Computed effective electron mass, mean nearest-neighbour distance, band gap and formation energy for crystals that contain magnesium

Here you'll find 16 crystals that contain magnesium. For each, the effective electron mass, mean nearest-neighbour distance, band gap and formation energy were calculated with PBE in VASP.

```json
[
  {"crystal": "Mg2Zn2SiGeO8", "structure": "Cm", "electron mass (mₑ)": 0.33, "mean nearest-neighbour distance (Å)": 1.83, "band gap (eV)": 2.605, "formation energy (eV/atom)": -2.10},
  {"crystal": "Mg2Zn2SiGeO8", "structure": "Imm2", "electron mass (mₑ)": 0.29, "mean nearest-neighbour distance (Å)": 1.84, "band gap (eV)": 2.305, "formation energy (eV/atom)": -2.13},
  {"crystal": "MgIn2SiO6", "structure": "P-6m2", "electron mass (mₑ)": 0.18, "mean nearest-neighbour distance (Å)": 1.92, "band gap (eV)": 0.307, "formation energy (eV/atom)": -1.91},
  {"crystal": "Mg2SiSn2O8", "structure": "C2/m", "electron mass (mₑ)": 0.32, "mean nearest-neighbour distance (Å)": 1.93, "band gap (eV)": 2.236, "formation energy (eV/atom)": -2.07},
  {"crystal": "LaMg2NbO6", "structure": "C2/m", "electron mass (mₑ)": 0.72, "mean nearest-neighbour distance (Å)": 2.02, "band gap (eV)": 2.985, "formation energy (eV/atom)": -2.80},
  {"crystal": "Mg4TiN4", "structure": "P-43m", "electron mass (mₑ)": 2.80, "mean nearest-neighbour distance (Å)": 2.08, "band gap (eV)": 2.291, "formation energy (eV/atom)": -0.61},
  {"crystal": "Mg2ZrHfO6", "structure": "I4/m", "electron mass (mₑ)": 0.33, "mean nearest-neighbour distance (Å)": 2.11, "band gap (eV)": 2.032, "formation energy (eV/atom)": -2.83},
  {"crystal": "Mg6Zn3CdO10", "structure": "Pm", "electron mass (mₑ)": 0.28, "mean nearest-neighbour distance (Å)": 2.13, "band gap (eV)": 2.293, "formation energy (eV/atom)": -2.10},
  {"crystal": "Ca3Mg3N4", "structure": "P2/m", "electron mass (mₑ)": 0.13, "mean nearest-neighbour distance (Å)": 2.14, "band gap (eV)": 0.328, "formation energy (eV/atom)": -0.69},
  {"crystal": "K2MgZnF6", "structure": "Fm-3m", "electron mass (mₑ)": 0.53, "mean nearest-neighbour distance (Å)": 2.20, "band gap (eV)": 5.484, "formation energy (eV/atom)": -2.92},
  {"crystal": "CsRbMg2F6", "structure": "P-6m2", "electron mass (mₑ)": 0.50, "mean nearest-neighbour distance (Å)": 2.24, "band gap (eV)": 6.378, "formation energy (eV/atom)": -3.21},
  {"crystal": "Mg2Zn5SeS6", "structure": "R3m", "electron mass (mₑ)": 0.18, "mean nearest-neighbour distance (Å)": 2.38, "band gap (eV)": 1.713, "formation energy (eV/atom)": -0.94},
  {"crystal": "Mg3Zn4CdTe8", "structure": "Pm", "electron mass (mₑ)": 0.11, "mean nearest-neighbour distance (Å)": 2.72, "band gap (eV)": 1.228, "formation energy (eV/atom)": -0.60},
  {"crystal": "Mg3Cd3Te5Se", "structure": "Cm", "electron mass (mₑ)": 0.13, "mean nearest-neighbour distance (Å)": 2.75, "band gap (eV)": 1.340, "formation energy (eV/atom)": -0.70},
  {"crystal": "Y2Mg3As4", "structure": "P-43m", "electron mass (mₑ)": 0.44, "mean nearest-neighbour distance (Å)": 2.75, "band gap (eV)": 1.325, "formation energy (eV/atom)": -0.76},
  {"crystal": "SrMgS2", "structure": "R-3m", "electron mass (mₑ)": 0.45, "mean nearest-neighbour distance (Å)": 2.77, "band gap (eV)": 2.635, "formation energy (eV/atom)": -1.72}
]
```

In most cases, the crystals with a larger effective electron mass also show a larger band gap. Compare Y2Mg3As4 with Mg6Zn3CdO10. Although the effective electron mass of Y2Mg3As4 is larger (0.44 mₑ against 0.28 mₑ), its band gap is smaller, at 1.325 eV against 2.293 eV.